The table lists the volume per atom and longitudinal speed of sound of 6 crystals of the ReO3 type, all calculated with r2SCAN in VASP.

```
crystal,volume per atom (Å³),longitudinal speed of sound (km/s)
WS3,25.252,5.9
WSe3,29.519,4.7
ScF3,16.503,7.7
ReO3,13.350,7.7
MoO3,13.596,9.5
WO3,13.701,7.9
```

On the whole, the crystals with a larger volume per atom are the ones with a lower longitudinal speed of sound. The trend fails for WO3 and ReO3. WO3 leads in volume per atom, 13.701 Å³ to 13.350 Å³, and yet its longitudinal speed of sound of 7.9 km/s is higher than the 7.7 km/s of ReO3.